We computed Debye temperature and elastic constant C12 with PBEsol in the unnamed plane-wave code for 7 crystals of space group Fd-3m that contain oxygen, and the table gives the results.

| crystal | elastic Debye temperature (K) | C12 (GPa) |
|---|---|---|
| Lu2Mn2O7 | 573.38 | 140 |
| La2Mn2O7 | 548.82 | 140 |
| Mn2Sb2O7 | 554.22 | 134 |
| Lu2Ti2O7 | 556.70 | 125 |
| Sn2Sb2O7 | 465.93 | 114 |
| Lu2Hf2O7 | 448.91 | 108 |
| Lu2Zr2O7 | 492.07 | 107 |

The Debye temperature and the elastic constant C12 tend to go up together: where the Debye temperature is higher, the elastic constant C12 is mostly higher as well. The tendency does not hold for Lu2Ti2O7 compared with La2Mn2O7. Although the Debye temperature of Lu2Ti2O7 is higher, at 556.70 K against 548.82 K, its elastic constant C12 of 125 GPa is lower than the 140 GPa of La2Mn2O7.